For 6 crystals of space group I4/mmm that contain oxygen, the band gap and mean nearest-neighbour distance were computed with rMS-RPBEl using VASP, and the results are collected in the following table.

```
crystal  band gap (eV)  mean nearest-neighbour distance (Å)
Ca2SiO4            4.8                                 1.97
Sr2SiO4            4.6                                 2.05
Ba2SiO4            3.6                                 2.08
FeO                0.0                                 2.11
Bi2SeO2            0.5                                 2.53
Bi2TeO2            0.0                                 2.57
```

A steady decrease of the band gap is observed on going down the group in Ca2SiO4 4.8 eV, Sr2SiO4 4.6 eV, Ba2SiO4 3.6 eV. The mean nearest-neighbour distances roughly run against the band gaps, with the smaller mean nearest-neighbour distances found mostly among the crystals of larger band gap. Compare Bi2SeO2 and FeO: the band gap is larger for Bi2SeO2 (0.5 eV against 0.0 eV), whereas the mean nearest-neighbour distance of Bi2SeO2 is larger (2.53 Å against 2.11 Å). This does not follow the tendency. Separating the 3 crystals that contain silicon from the others gives mean band gaps of 4.3 eV and 0.2 eV, respectively.